**Formation energy, band gap and effective electron mass of crystals of space group Pmn2_1**

Calculation setup: PBE, code VASP. The table gives formation energy, band gap and effective electron mass for 16 crystals of space group Pmn2_1.

```
crystal     formation energy (eV/atom)  band gap (eV)  electron mass (mₑ)
Li3AsO4                          -1.95           4.17               0.612
Sc2HfPbO6                        -2.99           3.15               2.801
CdSO4                            -1.36           3.05               0.430
CsTlPb2Br6                       -1.20           2.79               0.575
ZnSiO3                           -2.09           2.63               0.419
Sc2TiPbO6                        -2.82           2.11               2.191
Al4SiGeS10                       -0.72           1.96               0.398
CdSiO3                           -1.87           1.78               0.432
InHO2                            -1.39           1.74               0.226
CdPbSe2                          -0.52           0.94               1.145
NaBiSeS                          -0.58           0.92               0.318
Ga2AsP                           -0.37           0.78               0.054
HfMoO5                           -2.54           0.76               1.115
Cd2SeS                           -0.62           0.66               0.081
In2PCl                           -0.40           0.47               0.247
ZnCd2TeSeS                       -0.55           0.44               0.068
```

- Sorting by formation energy roughly reverses the order by effective electron mass, with a higher formation energy usually meaning a smaller effective electron mass.
- CdPbSe2 and InHO2 do not fit the tendency. The formation energy of CdPbSe2 is higher (-0.52 eV/atom against -1.39 eV/atom), while its effective electron mass is larger (1.145 mₑ against 0.226 mₑ).
- The effective electron mass of Sc2HfPbO6 is the largest in the set (2.801 mₑ), and that of Ga2AsP is the smallest (0.054 mₑ).